# Calculated mean nearest-neighbour distance, density and formation energy of crystals of space group R-3m that contain oxygen

For 8 crystals of space group R-3m that contain oxygen, SevenNet calculations at the SevenNet-0 level give the mean nearest-neighbour distance, density and formation energy shown below.

```
crystal    mean nearest-neighbour distance (Å)  density (g/cm³)  formation energy (eV/atom)
LaSiO                                    2.419              5.0                      -2.116
Rb2Sn2O3                                 2.381              4.3                      -1.459
MgPdO2                                   2.164              6.2                      -1.308
K2Sn2O3                                  2.348              3.8                      -1.486
Na2Sn2O3                                 2.281              4.2                      -1.382
HfNbO4                                   2.185              8.6                      -2.888
Ca2AuBrO2                                2.317              5.2                      -2.084
AlAuO2                                   1.990              9.2                      -1.913
```

The highest density belongs to AlAuO2 (9.2 g/cm³), the lowest to K2Sn2O3 (3.8 g/cm³). A higher density tends to go with a smaller mean nearest-neighbour distance. Against this tendency, the density of LaSiO exceeds that of K2Sn2O3 (5.0 g/cm³ against 3.8 g/cm³), while its mean nearest-neighbour distance is larger: 2.419 Å against 2.348 Å.